# Calculated density and volume per atom for crystals of space group I4/mmm

Here are 10 crystals of space group I4/mmm with their density and volume per atom. The values were calculated with PBE, using VASP 6.6.1. The mean atomic mass is fixed by the formula, so it is not something the calculations produced.

| crystal | density (g/cm³) | volume per atom (Å³) | mean atomic mass (u) |
|---|---|---|---|
| Er4Br | 7.6 | 32.69 | 150 |
| Co | 9.0 | 10.86 | 59 |
| ZrTl2F | 8.8 | 24.59 | 130 |
| SnH | 6.4 | 15.57 | 60 |
| CdOs2 | 16.7 | 16.31 | 164 |
| Yb2Ti | 7.1 | 30.83 | 131 |
| Rb3Mg | 1.8 | 64.44 | 70 |
| Y4I | 4.7 | 33.94 | 97 |
| AuAs3 | 8.9 | 19.65 | 105 |
| In3Sb | 6.9 | 28.14 | 117 |

CdOs2 has the highest density in the table, at 16.7 g/cm³. The lowest density belongs to Rb3Mg, at 1.8 g/cm³. On the whole, the density goes down as the volume per atom goes up: where the volume per atom is larger, the density is mostly lower.

The tendency does not hold for Er4Br and SnH. Although Er4Br has a larger volume per atom (32.69 Å³ against 15.57 Å³), its density (7.6 g/cm³) is higher than that of SnH (6.4 g/cm³). The reason Er4Br ends up denser than SnH, despite more room per atom, is the mass of its atoms. They average 150 u, while those of SnH average 60 u. Density is simply mean atomic mass over volume per atom, and here the mass wins.